### Crystals of four elements: Fermi velocity and density of states near the Fermi level

This table brings together 7 crystals of four elements and reports their Fermi velocity and density of states near the Fermi level, which we compute with r2SCAN+rVV10 in VASP 6.6.1. Before these calculations, the crystal structures had been relaxed with PBE+D3(BJ). We derive the mean atomic mass from the formula rather than from the calculations.

| crystal | mean Fermi velocity (×10⁵ m/s) | DOS within 0.2 eV of the Fermi level (states/eV per atom) | mean atomic mass (u) |
|---|---|---|---|
| InBBiN (Cm) | 7.22 | 0.32 | 87 |
| InBSbN (Cm) | 7.05 | 0.32 | 65 |
| VSiBC (R3m) | 3.87 | 0.38 | 25 |
| AlAuBrN (R3m) | 2.97 | 0.42 | 79 |
| VSnBC (R3m) | 2.35 | 0.47 | 48 |
| VGeBC (R3m) | 2.58 | 0.55 | 37 |
| ScCuAsCl (R3m) | 2.64 | 0.85 | 55 |

InBBiN has the highest Fermi velocity in the table, 7.22 ×10⁵ m/s, and VSnBC the lowest, 2.35 ×10⁵ m/s. The table shows a tendency for the Fermi velocity to decrease as the density of states near the Fermi level increases. One exception involves ScCuAsCl and VSnBC. Although ScCuAsCl has the higher density of states near the Fermi level, with 0.85 states/eV per atom against 0.47 states/eV per atom, its Fermi velocity of 2.64 ×10⁵ m/s is higher than that of VSnBC, 2.35 ×10⁵ m/s. A mean Fermi velocity of 5.75 ×10⁵ m/s characterizes the 3 crystals that contain nitrogen, while the remaining crystals average 2.86 ×10⁵ m/s.